We calculated the formation energy, minimum direct gap and volume per atom for 9 crystals of space group P-6m2 and collected the results in the table below. The method was LDA, and the program was SIESTA.

<table>
<tr><th>crystal</th><th>formation energy (eV/atom)</th><th>minimum direct gap (eV)</th><th>volume per atom (Å³)</th></tr>
<tr><td>BN</td><td>-1.73</td><td>4.174</td><td>8.41</td></tr>
<tr><td>Ca2TeSe</td><td>-1.90</td><td>1.693</td><td>27.60</td></tr>
<tr><td>WMo2S6</td><td>-1.23</td><td>1.680</td><td>17.45</td></tr>
<tr><td>Al2TeSe</td><td>-0.50</td><td>1.082</td><td>27.18</td></tr>
<tr><td>Pb6TeSe5</td><td>-0.39</td><td>0.790</td><td>35.43</td></tr>
<tr><td>GePbC2</td><td>1.75</td><td>0.787</td><td>17.35</td></tr>
<tr><td>GaSe</td><td>-0.57</td><td>0.698</td><td>23.82</td></tr>
<tr><td>WTeSe</td><td>-0.23</td><td>0.656</td><td>21.88</td></tr>
<tr><td>GaInTeSe</td><td>-0.41</td><td>0.199</td><td>28.86</td></tr>
</table>

The formation energy and the minimum direct gap tended to move in opposite directions. Crystals whose formation energy was higher mostly had a minimum direct gap that was smaller. The trend did not hold for every pair. GePbC2 had the higher formation energy (1.75 eV/atom against -0.41 eV/atom), yet its minimum direct gap (0.787 eV) was larger than that of GaInTeSe (0.199 eV). We found a further exception when we compared Pb6TeSe5 with GaSe. The formation energy of Pb6TeSe5 was higher, at -0.39 eV/atom against -0.57 eV/atom, while its minimum direct gap was larger, at 0.790 eV against 0.698 eV. The 6 crystals that contain selenium had a mean minimum direct gap of 0.853 eV. For the other crystals the mean was 2.214 eV. Looking down the minimum direct gap column, we found the largest value for BN (4.174 eV) and the smallest for GaInTeSe (0.199 eV).